### Calculated defect formation energy, outward shift of the neighbours and density of states near the Fermi level of tungsten vacancies in crystals that contain carbon

The table lists the defect formation energy, outward shift of the neighbours and density of states near the Fermi level of 9 tungsten vacancies in crystals that contain carbon, calculated with r2SCAN in VASP 6.6.1.

```
crystal	crystal structure	defect	defect formation energy (eV)	mean outward shift of neighbours (Å)	DOS within 0.4 eV of the Fermi level (states/eV per atom)
W2C	P-31m	W vacancy, cell of 26 atoms	1.434	-0.05	0.45
NbAlWC	P6_3mc	W vacancy, cell of 31 atoms	1.358	-0.03	0.35
NbWC2	P-6m2	W vacancy, cell of 31 atoms	2.367	0.01	0.28
WSiC2	R3m	W vacancy, cell of 27 atoms	2.337	0.06	0.34
TaW2CN2	P3m1	W vacancy (next to 6 N), cell of 23 atoms	0.060	0.06	0.26
ZrWC	P3m1	W vacancy, cell of 26 atoms	3.751	0.06	0.46
WMo2C3	P-6m2	W vacancy, cell of 23 atoms	6.022	0.09	0.27
WMoSiC	P3m1	W vacancy, cell of 35 atoms	3.081	0.10	0.52
TaW2C3	P-6m2	W vacancy, cell of 23 atoms	6.005	0.11	0.35
```

The largest outward shift of the neighbours in the table belongs to the W vacancy in TaW2C3 (0.11 Å), the smallest to the W vacancy in W2C (−0.05 Å). On the whole, the defect formation energy and the outward shift of the neighbours rise together: where the defect formation energy is higher, the outward shift of the neighbours is mostly larger too. The trend does not hold everywhere. Compared with the W vacancy in TaW2CN2, the W vacancy in W2C has a higher defect formation energy (1.434 eV against 0.060 eV), but its outward shift of the neighbours is smaller (−0.05 Å against 0.06 Å). Each defect is neutral, and its energy is given for exchange of atoms with the pure elements.